### Crystals that contain germanium: mean nearest-neighbour distance and density

For 8 crystals that contain germanium, the mean nearest-neighbour distance and density below were calculated with SevenNet-l3i5 using SevenNet. The formula, not the calculation, gives the mean atomic mass.

| crystal | mean nearest-neighbour distance (Å) | density (g/cm³) | mean atomic mass (u) |
|---|---|---|---|
| GeO2 (P4_12_12) | 1.7627 | 3.664 | 34.88 |
| Ga2Ge2O7 (C2/c) | 1.7762 | 4.769 | 36.06 |
| Si6GeSnO16 (C2/m) | 1.7992 | 4.884 | 25.66 |
| CaLi2GeO4 (I-42m) | 1.9097 | 3.485 | 23.82 |
| Si7Ge2Sn2C (Cm) | 2.2731 | 3.890 | 49.27 |
| Fe4Si3Ge (R3) | 2.3150 | 6.962 | 47.53 |
| TiWSi2Ge2 (C2) | 2.5736 | 7.997 | 72.19 |
| Sc2GeTe2Se2 (I-4m2) | 2.8176 | 5.122 | 82.24 |

Crystals with a higher density mostly have a higher mean atomic mass. The tendency fails for Si6GeSnO16 compared with Si7Ge2Sn2C: density 4.884 g/cm³ against 3.890 g/cm³, yet mean atomic mass 25.66 u against 49.27 u, so its mean atomic mass is lower despite its higher density. Density is mean atomic mass over volume per atom. For Si7Ge2Sn2C the volume per atom is 21.03 Å³, for Si6GeSnO16 only 8.72 Å³, so Si7Ge2Sn2C is less dense despite its heavier atoms.